# Work function and density of states near the Fermi level computed for films with (11-20) faces

The table below lists the work function and density of states near the Fermi level of 10 films with (11-20) faces, calculated with BLYP in VASP. All structures had been relaxed with PBEsol before these calculations were made.

```
crystal           crystal structure                    film  work function (eV)  DOS within 0.2 eV of the Fermi level (states/eV per atom)
TiSe(11-20)                       –  8 Å, Se at the surface                3.53                                                        0.9
ZrWN2(11-20)                  P-6m2                   7.3 Å                2.65                                                        0.3
RuMo(11-20)                 WC type                   9.6 Å                3.98                                                        1.0
SnGeSiC(11-20)                  R3m                   5.6 Å                4.50                                                        0.4
GaInTe2(11-20)                 R-3m                   8.5 Å                4.35                                                        0.4
SrPdAs(11-20)              P6_3/mmc                   8.5 Å                3.47                                                        0.9
Ti5Te2Se3(11-20)                  –  8 Å, Te at the surface                3.80                                                        0.9
IrRu(11-20)                 WC type                   5.4 Å                4.45                                                        1.6
PdS(11-20)                NiAs type                   9.0 Å                4.87                                                        0.6
NbN(11-20)                  WC type                   8.8 Å                3.83                                                        0.6
```

Within this set, the work function does not follow the density of states near the Fermi level in any clear way.